### Minimum optical phonon frequency, formation energy and maximum zone-centre phonon frequency without LO shift: values for crystals that contain strontium

Listed here are 10 crystals that contain strontium with their minimum optical phonon frequency, formation energy and maximum zone-centre phonon frequency without LO shift. The values were calculated with PET-OMAD-S, using UPET 0.3.1.

```
crystal     structure  min. optical phonon at Γ (cm⁻¹)  formation energy (eV/atom)  max. phonon at Γ, no LO shift (cm⁻¹)
SrTaP2Br         Ima2                              -47                       -0.86                                   525
Sr2VInS6         Pmm2                               26                       -1.18                                   453
SrSiP              R3                             -135                       -0.50                                   401
SrCaSi           Pnma                               73                       -0.48                                   240
SrGaSb             R3                               19                       -0.48                                   216
SrCuGe3          I4mm                               89                       -0.39                                   214
BaSrGa10       P6/mmm                               39                       -0.27                                   207
SrOs4Sb12        Im-3                               40                       -0.14                                   195
SrCaCd4As4       C2/m                               45                       -0.61                                   190
BaSrHg10       P6/mmm                              -27                       -0.29                                   129
```

The formation energy and the maximum zone-centre phonon frequency without LO shift broadly move in opposite directions: where the former is higher, the latter is usually lower. The tendency does not hold for SrCuGe3 and SrCaCd4As4. With a formation energy of -0.39 eV/atom, SrCuGe3 exceeds SrCaCd4As4 (-0.61 eV/atom), while its maximum zone-centre phonon frequency without LO shift of 214 cm⁻¹ is higher than the 190 cm⁻¹ of SrCaCd4As4. The formation energy ranges from -1.18 eV/atom for Sr2VInS6 to -0.14 eV/atom for SrOs4Sb12.

The phonon frequencies are tabulated with imaginary values shown as negative. A structure with a negative entry is not stable in this form. Such calculations leave open whether each of these crystals can be made, and some of them exist only on paper.